# Ionisation energy and minimum direct gap of films with (100) faces

For 17 films with (100) faces, the table gives the ionisation energy and minimum direct gap as calculated with SCAN in VASP. The crystal structures used here are relaxed beforehand with PBE.

```
crystal            crystal structure                     film  ionisation energy (eV)  minimum direct gap (eV)
YAl3N4(100)                     C2/m                   19.8 Å                    3.74                      1.4
LiBeAs(100)                   P4/nmm                    7.5 Å                    4.33                      1.9
In6BiSb2AsP2(100)                  –   9 Å, Bi at the surface                    4.38                      0.3
Si2Sn(100)                      C2/m         12.3 Å, H-capped                    4.62                      0.8
SnPbSe2(100)                  P4/nmm                    4.3 Å                    4.94                      1.6
Al2Ga3Sb2As3(100)              I-4m2                    8.4 Å                    4.97                      0.9
Si5Ge2C(100)                     I-4                   13.2 Å                    5.04                      0.6
GaIn4As5(100)                   Imm2                    6.5 Å                    5.12                      0.9
HfO2(100)                   P4_2/nmc                    9.0 Å                    5.35                      3.7
GaPSe4(100)                      I-4                   12.0 Å                    6.13                      1.7
CaMgH4(100)                   P2_1/m                   17.3 Å                    6.16                      3.3
YTaO4(100)                     I-4m2                    8.0 Å                    6.88                      4.4
Ga3InO6(100)                       –  12 Å, In at the surface                    7.06                      2.5
Al2O3(100)                      C2/m                   17.4 Å                    7.21                      5.2
Ga2O3(100)                         –  12 Å, Ga at the surface                    7.40                      2.5
BaBrCl(100)                   P4/nmm                    4.9 Å                    7.74                      6.0
SiO2(100)                     rutile                   16.9 Å                    9.02                      5.3
```

At the top of the range for minimum direct gap stands BaBrCl(100) with 6.0 eV. At the bottom stands In6BiSb2AsP2(100) with 0.3 eV. In most cases, a higher ionisation energy goes together with a larger minimum direct gap.

Compare Si5Ge2C(100) with LiBeAs(100): Si5Ge2C(100) has the higher ionisation energy, 5.04 eV against 4.33 eV, while its minimum direct gap of 0.6 eV is smaller than the 1.9 eV of LiBeAs(100). On average, the minimum direct gap comes to 3.9 eV for the 6 crystals that contain oxygen and to 1.8 eV for the rest.